# A look at change in volume per atom and distance to the site's neighbours in vanadium-doped crystals that contain selenium

The table below gathers 9 vanadium-doped crystals that contain selenium and gives their change in volume per atom and distance to the site's neighbours, all calculated with PBE+D3(BJ) in VASP 6.6.1.

```json
[
  {"crystal": "NbWSe3S", "crystal structure": "P3m1", "defect": "V-doped, cell of 24 atoms", "change in volume (%)": -0.385, "mean distance to neighbours (Å)": 2.496},
  {"crystal": "Mo2TeSe3", "crystal structure": "Pmn2_1", "defect": "V-doped, cell of 24 atoms", "change in volume (%)": -0.503, "mean distance to neighbours (Å)": 2.571},
  {"crystal": "W2Mo2Se7S", "crystal structure": "P3m1", "defect": "V-doped, cell of 36 atoms", "change in volume (%)": -0.576, "mean distance to neighbours (Å)": 2.479},
  {"crystal": "NbMoSe4", "crystal structure": "P-6m2", "defect": "V-doped, cell of 24 atoms", "change in volume (%)": -0.596, "mean distance to neighbours (Å)": 2.493},
  {"crystal": "WMoSe4", "crystal structure": "P-6m2", "defect": "V-doped, −1.2% biaxial strain in the (0001) plane, cell of 24 atoms", "change in volume (%)": -0.974, "mean distance to neighbours (Å)": 2.470},
  {"crystal": "TaWSe3S", "crystal structure": "P3m1", "defect": "V-doped, cell of 24 atoms", "change in volume (%)": -1.134, "mean distance to neighbours (Å)": 2.514},
  {"crystal": "WMo2SeS5", "crystal structure": "P3m1", "defect": "V-doped, cell of 36 atoms", "change in volume (%)": -1.173, "mean distance to neighbours (Å)": 2.356},
  {"crystal": "Sn2SeS3", "crystal structure": "P3m1", "defect": "V-doped, cell of 24 atoms", "change in volume (%)": -2.397, "mean distance to neighbours (Å)": 2.474},
  {"crystal": "ZrHf3Se8", "crystal structure": "P2/m", "defect": "V-doped, cell of 24 atoms", "change in volume (%)": -3.073, "mean distance to neighbours (Å)": 2.560}
]
```

Knowing the distance to the site's neighbours of a crystal here says little about its change in volume per atom, as the two do not follow each other in any clear way. V-doped WMo2SeS5 has the smallest distance to the site's neighbours in the table (2.356 Å), and V-doped Mo2TeSe3 the largest (2.571 Å).